Table of band gap, formation energy and density of states near the Fermi level for crystals that contain oxygen

Calculated values of band gap, formation energy and density of states near the Fermi level are tabulated for 7 crystals that contain oxygen. The method is PBE and the program CP2K 2026.2. Unlike the other columns, the mean atomic mass comes directly from the formula.

| crystal | structure | band gap (eV) | mean atomic mass (u) | formation energy (eV/atom) | DOS within 0.2 eV of the Fermi level (states/eV per atom) |
|---|---|---|---|---|---|
| BaBiO3 | Fm-3m | 0.00 | 78.9 | -1.750 | 0.1 |
| InCu3O2 | R-3m | 0.00 | 56.2 | -0.432 | 0.0 |
| SrCaHfRuO6 | F-43m | 0.00 | 50.3 | -2.569 | 0.3 |
| LaFeO3 | cubic perovskite | 0.00 | 48.6 | -2.336 | 0.4 |
| KYCuO3 | Imm2 | 0.00 | 39.9 | -1.871 | 0.2 |
| MoSeO6 | P4/mmm | 0.00 | 33.9 | -0.753 | 0.6 |
| AlGaO3 | cubic perovskite | 0.00 | 28.9 | -1.526 | 0.5 |

At -0.432 eV/atom, the formation energy of InCu3O2 is the highest in the table. That of SrCaHfRuO6, -2.569 eV/atom, is the lowest. No clear link between the mean atomic mass and the formation energy can be seen here.